Densities of states near the Fermi level of crystals of space group Pm

For 18 crystals of space group Pm, we calculated the densities of states near the Fermi level with PBEsol in FLEUR, and the results are gathered in the table below. The crystal structures used here had been relaxed beforehand with PBE. The mean atomic mass follows from the formula and does not depend on the calculations.

```
crystal,DOS within 0.2 eV of the Fermi level (states/eV per atom),mean atomic mass (u)
Ti3VB4,0.49,29.72
Ti3NbSi4,0.48,43.61
HfCo2PdSi4,0.45,64.39
Co2AuPdGe4,0.44,88.97
Ti3MoSi4,0.60,43.99
Zr3VB4,0.62,45.98
NiCuAg4Sn2,0.40,98.89
NiPdPt2Si4,0.30,83.45
Nb3VB4,0.25,46.61
Hf3VB4,0.47,78.71
YNbZnNi,1.03,76.47
Pt2Ir2Si3Ge,0.15,116.44
Zn2SnPb,0.40,114.17
TaNiIr2Si4,0.43,92.05
Ta3VB4,0.24,79.63
Zr2TiPdSi4,0.59,56.13
HfW3Si3Ge,0.43,110.86
Ti3VSi4,0.55,38.36
```

Crystals with a higher mean atomic mass mostly have a lower density of states near the Fermi level, although this is a tendency rather than a strict rule. Compare Co2AuPdGe4 with Nb3VB4. Although the mean atomic mass of Co2AuPdGe4 (88.97 u) is higher than that of Nb3VB4 (46.61 u), the density of states near the Fermi level of Co2AuPdGe4 (0.44 states/eV per atom) is higher than that of Nb3VB4 (0.25 states/eV per atom). YNbZnNi and Ti3NbSi4 form a further exception. The mean atomic mass of YNbZnNi is higher (76.47 u against 43.61 u for Ti3NbSi4), while the density of states near the Fermi level of YNbZnNi is higher, with 1.03 states/eV per atom against 0.48 states/eV per atom. Consider Ti3VB4 0.49 states/eV per atom, Zr3VB4 0.62 states/eV per atom, Hf3VB4 0.47 states/eV per atom. A single element is replaced by the one below it in the same group, yet the density of states near the Fermi level does not change in one direction throughout.